Crystals that contain oxygen: calculated band gap, density and mean nearest-neighbour distance

The table lists the band gap, density and mean nearest-neighbour distance of 8 crystals that contain oxygen, calculated with r2SCAN in the unnamed plane-wave code. The mean atomic mass is not a result of the calculations but follows directly from the chemical formula.

| crystal | structure | mean atomic mass (u) | band gap (eV) | density (g/cm³) | mean nearest-neighbour distance (Å) |
|---|---|---|---|---|---|
| SrSeO3 | P2_1/m | 42.92 | 4.2 | 4.7 | 1.8854 |
| LiZn2O3 | C2/c | 30.95 | 0.0 | 5.6 | 2.0541 |
| HfTiPb2O6 | I4/m | 73.68 | 2.6 | 9.4 | 2.1187 |
| BaLiScTeO6 | F-43m | 41.28 | 1.8 | 5.7 | 2.0893 |
| InAsO4 | Cmmm | 42.29 | 0.8 | 6.4 | 1.8749 |
| Sr2ScRuO6 | Fm-3m | 41.73 | 0.6 | 5.4 | 2.1260 |
| La2TaSbO8 | Cm | 59.04 | 3.8 | 7.2 | 2.0266 |
| BaSrTiSnO6 | I-4 | 48.75 | 3.5 | 6.2 | 2.1418 |

For the majority of entries, a higher mean atomic mass is accompanied by a larger band gap. The tendency does not hold for HfTiPb2O6 relative to SrSeO3: with 73.68 u against 42.92 u, HfTiPb2O6 has the higher mean atomic mass, but its band gap of 2.6 eV is smaller than that of SrSeO3, 4.2 eV. With almost equal mean atomic mass, 42.92 u for SrSeO3 and 42.29 u for InAsO4, the two crystals still differ markedly in band gap, at 4.2 eV and 0.8 eV.